### Density of states near the Fermi level and work function for a set of films that contain tungsten

For 10 films that contain tungsten, the density of states near the Fermi level and work function were calculated with optB88-vdW, using CP2K, and are collected in the table that follows. Before these calculations, the structures were relaxed with a different method, r2SCAN.

```
crystal         crystal structure    film  DOS within 0.2 eV of the Fermi level (states/eV per atom)  work function (eV)
TaWN2(100)                   Imm2   7.2 Å                                                        0.5                4.82
WMoSi4(110)                P4/mmm   4.5 Å                                                        0.6                4.67
WMo2(110)                  I4/mmm   4.4 Å                                                        1.0                4.80
VWSi4(010)                   Cmmm   7.8 Å                                                        0.6                4.45
WSiGe(100)                   I4mm   9.8 Å                                                        0.6                4.88
W5Mo(010)                    Cmmm   4.5 Å                                                        1.0                4.82
AgW3(010)                    Immm   6.6 Å                                                        1.0                5.18
WP2(010)                     C2/m   9.4 Å                                                        0.4                5.16
ZrWSi2(010)                Pmc2_1  10.0 Å                                                        0.6                3.78
NbWSi2Ge2(100)               C2/m  12.2 Å                                                        0.6                4.40
```

No clear tendency links the work function with the density of states near the Fermi level in this set of crystals. The work function hardly distinguishes TaWN2(100) (4.82 eV) from WMo2(110) (4.80 eV). The density of states near the Fermi level, however, does: 0.5 states/eV per atom for TaWN2(100), 1.0 states/eV per atom for WMo2(110).